Below are 11 crystals that contain tungsten with their density and mean nearest-neighbour distance. The values were calculated with PBEsol, using Quantum ESPRESSO 7.5. The mean atomic mass column comes from the formula, not from the calculations.

| crystal | density (g/cm³) | mean nearest-neighbour distance (Å) | mean atomic mass (u) |
|---|---|---|---|
| TiAl2W (Pmmm) | 7.8 | 2.70 | 71 |
| W2MoSi6 (C2/m) | 8.8 | 2.59 | 70 |
| TaW2Mo (P4/mmm) | 16.8 | 2.75 | 161 |
| RhWMo2O8 (Cmm2) | 7.7 | 1.94 | 51 |
| TaW2C3 (P-6m2) | 15.3 | 2.19 | 97 |
| ZrWTe2Se2 (P2/m) | 8.0 | 2.64 | 115 |
| HfTiWN3 (Imm2) | 12.2 | 2.13 | 75 |
| K2W3O9 (P-3m1) | 7.3 | 2.05 | 55 |
| Hf3W2C5 (I-4m2) | 11.2 | 2.07 | 96 |
| V2W2CN3 (Pmm2) | 11.6 | 2.11 | 65 |
| NbW3C2N2 (Pmm2) | 14.0 | 2.18 | 87 |

The mean nearest-neighbour distance is largest for TaW2Mo (2.75 Å) and smallest for RhWMo2O8 (1.94 Å). Crystals with a higher mean atomic mass mostly have a larger mean nearest-neighbour distance as well, though not without exceptions. Not every pair follows the tendency. Hf3W2C5 has a higher mean atomic mass than W2MoSi6 (96 u against 70 u), yet its mean nearest-neighbour distance of 2.07 Å is smaller than the 2.59 Å of W2MoSi6.